# Point defects in crystals that contain silicon: maximum atomic spin moment and gap between filled and empty levels

Calculations with PBEsol, performed in Quantum ESPRESSO 7.5, yield the maximum atomic spin moment and gap between filled and empty levels of the 10 point defects in crystals that contain silicon listed below. Structural relaxation preceded the calculations and was carried out with PBE.

```
crystal,crystal structure,defect,max. spin moment of an atom (μB),gap between filled and empty levels (eV)
Si11Ge,P-4m2,"Ge vacancy, cell of 47 atoms",0.003,0.0
Si2N2O,Cmc2_1,"Se-doped, cell of 30 atoms",0.101,0.8
Si3Ge3N8,R3,"C-doped, cell of 28 atoms",0.374,0.8
Si5GeN8,Pm,"C-doped, cell of 28 atoms",0.382,0.3
HfSiC2,R3m,"Hf vacancy, cell of 27 atoms",0.397,0.0
Si2GeN4,Cc,"Ge vacancy, cell of 27 atoms",0.463,0.0
Mg2SiGeO6,Cm,"Mg vacancy (6-fold site), cell of 29 atoms",0.464,0.0
Ge2SiN4,Cc,"Ge vacancy (site 2 of 2), cell of 27 atoms",0.471,0.0
Si2GeO6,C2,"Ge vacancy, cell of 35 atoms",0.671,0.2
SiO2,P4_12_12,"H interstitial, cell of 25 atoms",0.756,3.5
```

Of all crystals listed, the H interstitial in SiO2 has the largest maximum atomic spin moment (0.756 μB) and the Ge vacancy in Si11Ge the smallest (0.003 μB). A relation between the maximum atomic spin moment and the gap between filled and empty levels is not apparent from these data.